Here we look at 18 crystals that contain oxygen. For each one, the volume per atom, band gap and net spin moment per atom were computed with PBEsol, using VASP 6.6.1, and the results are collected in the table.

```
crystal     structure  volume per atom (Å³)  band gap (eV)  net moment per atom (μB)
VAl3O6            R-3                  8.89            0.0                      0.20
Li2VMn3O8        R-3m                  9.53            0.0                      0.64
CaZrFe2O6         R32                 10.22            0.0                      0.57
MnCr2O4        I4_1md                 10.33            1.1                      0.00
Cu2SnO4          Pbam                 11.04            0.0                      0.27
CoP2O6           C2/c                 11.22            0.2                      0.33
Mg3Cu5O8           Pm                 11.36            0.0                      0.14
Sr2CoTeO6        I4/m                 12.38            0.0                      0.30
Sr2Mn2O5         Pbam                 12.43            0.0                      0.89
TiTaPb2O6      P4/mmm                 12.63            0.0                      0.06
Sr2RuSnO6      P4/mcc                 12.65            0.0                      0.20
ZnIn4NiO8       F-43m                 12.66            0.0                      0.14
WMoO5            C2/m                 13.15            0.0                      0.14
Sr3HfVO7         I4mm                 13.41            0.0                      0.06
MnSe2O6        P2_1/c                 13.62            1.3                      0.33
Gd2SbO2        I4/mmm                 19.61            0.0                      2.79
Pr2O3          P6/mmm                 20.18            0.0                      0.79
K3Mo2Br10O     I4/mmm                 30.25            0.0                      0.19
```

For volume per atom, the table runs from 8.89 Å³ for VAl3O6 up to 30.25 Å³ for K3Mo2Br10O. Knowing the volume per atom of a crystal in this table tells you little about its band gap. Even with nearly equal volume per atom, at 13.41 Å³ for Sr3HfVO7 and 13.62 Å³ for MnSe2O6, the two crystals differ clearly in band gap, which is 0.0 eV and 1.3 eV. Calculations with PBEsol usually underestimate band gaps compared with measurements.